### Computed values for crystals that contain zirconium: bulk modulus and Young's modulus

I calculated the bulk modulus and Young's modulus of 20 crystals that contain zirconium with PET-OMat-S+D3(BJ), using UPET 0.3.1, and put the results in the table below.

```
crystal,structure,bulk modulus (GPa),Young's modulus (GPa)
ZrZnI6,R3,12.92,20.1
Zr4HfPtS12,C2/m,40.09,54.8
ZrHfSn4Se4S8,Cm,39.90,57.3
ZrHfS4,C2/m,41.88,69.1
Zr2HfSe2S4,Cm,37.37,64.1
ZrHfSe3S,Cm,37.97,65.7
ZrTi3N4Cl4,Cmm2,47.65,84.3
ZrSiC2,P3m1,160.23,115.3
ZrSn3Se5S3,Pm,35.06,46.5
ZrPtSe4,P2/m,36.68,47.8
ZrGe5N8,R-3m,201.03,341.2
ZrC,zinc blende,140.86,111.6
ZrSiS4,P2/m,41.82,65.2
ZrSnSe2S2,P2/m,35.90,52.2
ZrS3,P2_1/m,42.58,62.3
ZrHfS4,P-3m1,41.54,69.4
ZrHf2Se2S4,P3m1,41.12,68.7
ZrHf2S6,C2/m,42.15,70.1
ZrSnS4,P2/m,39.86,57.4
Zr4Se3S5,P3m1,39.53,66.5
```

Crystals with a higher Young's modulus mostly have a higher bulk modulus as well, though not in every case. It doesn't hold for every pair. For ZrHf2Se2S4 I get a Young's modulus of 68.7 GPa and a bulk modulus of 41.12 GPa, for ZrS3 a Young's modulus of 62.3 GPa and a bulk modulus of 42.58 GPa, so ZrHf2Se2S4 has the higher Young's modulus but its bulk modulus is lower. Likewise, Zr2HfSe2S4 has a higher Young's modulus than Zr4HfPtS12 (64.1 GPa compared with 54.8 GPa), and still its bulk modulus is lower, at 37.37 GPa compared with 40.09 GPa. Of all the entries, ZrGe5N8 comes out with the highest Young's modulus (341.2 GPa), while the lowest Young's modulus belongs to ZrZnI6 (20.1 GPa). The 14 crystals that contain sulfur have a mean Young's modulus of 62.1 GPa, the others one of 120.0 GPa.